Below are calculated density and volume per atom for 13 crystals that contain magnesium. The method throughout is LDA, and the code is the unnamed code. The mean atomic mass is not a calculated result. It follows directly from the formula.

```
crystal,density (g/cm³),mean atomic mass (u),volume per atom (Å³)
Mg2ZnO3 (P-3m1),4.92,27.00,9.1
Mg3Si4H2O12 (P-1),2.90,18.06,10.4
MgAl2C2 (P-3m1),3.07,20.46,11.1
KMgF3 (cubic perovskite),3.35,24.08,11.9
MgIn2N2 (R-3m),6.70,56.39,14.0
MgSe (rock salt),4.38,51.64,19.6
MgCd3 (Fm-3m),7.54,90.38,19.9
Mg2Si (antifluorite),2.08,25.56,20.4
Mg2Ge (antifluorite),3.24,40.41,20.7
BaMgAsF (P4/nmm),4.90,63.89,21.7
Sr2MgAl3 (P6_3/mmc),3.29,46.75,23.6
LaMg2 (cubic Laves),3.96,62.51,26.2
MgTe (wurtzite),3.90,75.95,32.3
```

- Of all the entries, MgCd3 has the highest density, at 7.54 g/cm³, and Mg2Si has the lowest, at 2.08 g/cm³.
- There is a rough trend in the table: a higher density mostly comes with a higher mean atomic mass.
- An exception to watch for is Mg2ZnO3. Its density of 4.92 g/cm³ is above the 3.90 g/cm³ of MgTe, and still its mean atomic mass (27.00 u) is lower than that of MgTe (75.95 u).
- The volume per atom of MgTe is 32.3 Å³, against 9.1 Å³ for Mg2ZnO3. That is why MgTe is the less dense of the two even though its atoms are heavier, as density is mean atomic mass divided by volume per atom.
- MgAl2C2 and Mg2Si are another exception: MgAl2C2 has the higher density (3.07 g/cm³ against 2.08 g/cm³), yet its mean atomic mass is lower (20.46 u against 25.56 u).
- Although the atoms of Mg2Si are heavier, it is the less dense of the two because they take up more room, with a volume per atom of 20.4 Å³ against 11.1 Å³ for MgAl2C2. Density is the mean atomic mass divided by the volume per atom, so this fully accounts for it.
- The density barely differs between Mg2ZnO3 (4.92 g/cm³) and BaMgAsF (4.90 g/cm³). The mean atomic mass does: 27.00 u against 63.89 u.